# Calculated minimum direct gap and ionisation energy of films that contain phosphorus

The table lists 6 films that contain phosphorus with their minimum direct gap and ionisation energy, calculated with PBE in SIESTA 5.4.2. The crystal structures had been relaxed beforehand with LDA.

```
crystal            crystal structure    film  minimum direct gap (eV)  ionisation energy (eV)
BaCuP(11-20)                P6_3/mmc   4.1 Å                    1.121                     2.4
In5SbAs2P2(100)                I-4m2   4.3 Å                    1.260                     4.6
InP(10-10)                  wurtzite  10.7 Å                    1.294                     5.0
AlIn4As2P3(11-20)                R3m   8.2 Å                    1.562                     5.1
AlGa4As3P2(11-20)                R3m   7.8 Å                    1.576                     5.1
Ga2AsP(11-20)                    R3m   7.8 Å                    1.602                     5.0
```

For InP(10-10) and AlGa4As3P2(11-20), the ionisation energies nearly coincide at 5.0 eV and 5.1 eV, whereas the minimum direct gap is 1.294 eV for InP(10-10) and 1.576 eV for AlGa4As3P2(11-20). Where the ionisation energy is higher, the minimum direct gap is mostly larger too. An exception is AlIn4As2P3(11-20): its ionisation energy is higher than that of Ga2AsP(11-20) (5.1 eV against 5.0 eV), yet its minimum direct gap is smaller (1.562 eV against 1.602 eV).